Calculations with PBEsol in SIESTA supplied the electron affinity, ionisation energy and minimum direct gap of the 8 films with (11-20) faces shown in the table. All structures had been relaxed with LDA prior to the calculations reported here.

| crystal | crystal structure | film | electron affinity (eV) | ionisation energy (eV) | minimum direct gap (eV) |
|---|---|---|---|---|---|
| BaCa2Sb2(11-20) | P-3m1 | 7.6 Å | 2.4 | 3.346 | 1.063 |
| Y2ScInN4(11-20) | R-3m | 5.0 Å | 2.7 | 3.012 | 0.285 |
| Zn5TeSe4(11-20) | R3m | 8.0 Å | 3.4 | 5.598 | 2.159 |
| In4As3N(11-20) | R3m | 4.1 Å | 3.5 | 5.184 | 1.700 |
| GaAuTe2(11-20) | P3m1 | 4.4 Å | 3.7 | 5.218 | 1.874 |
| In3AsP2(11-20) | P3m1 | 8.3 Å | 3.8 | 5.068 | 1.347 |
| NaNbO3(11-20) | R3c | 8.1 Å | 4.2 | 6.936 | 2.861 |
| GaInSbAs(11-20) | P3m1 | 6.4 Å | 4.5 | 4.849 | 0.813 |

Crystals with a larger minimum direct gap generally have a higher ionisation energy as well. One departure from the trend concerns BaCa2Sb2(11-20) and GaInSbAs(11-20). The minimum direct gap is 1.063 eV for BaCa2Sb2(11-20) and 0.813 eV for GaInSbAs(11-20), while the ionisation energy is 3.346 eV and 4.849 eV respectively, so the ionisation energy of BaCa2Sb2(11-20) is lower.